Computed with PBE+D3(BJ) (VASP): lattice parameter c and formation energy for 9 crystals of space group Pmma. The mean atomic mass is not a computed result, it follows from the formula.

```
crystal	c (Å)	formation energy (eV/atom)	mean atomic mass (u)
TlHg3O2	5.995	-0.05	140
KHg3O2	5.807	-0.14	112
WMoSe4	5.683	-0.62	99
NbMoSe4	5.807	-0.76	84
TaWS4	5.611	-1.05	82
ReMoS4	5.444	-0.71	68
WMoS4	5.459	-0.98	68
NbMoS4	5.603	-1.08	53
VMoS4	5.455	-0.98	46
```

Where the mean atomic mass is higher, the lattice parameter c is mostly larger as well. One exception is ReMoS4. Its mean atomic mass is higher than that of NbMoS4 (68 u vs 53 u), but its lattice parameter c is smaller (5.444 Å vs 5.603 Å). For the 5 entries that contain sulfur, the lattice parameter c averages 5.514 Å. The remaining ones average 5.823 Å. The lattice parameter c ranges from 5.444 Å for ReMoS4 to 5.995 Å for TlHg3O2.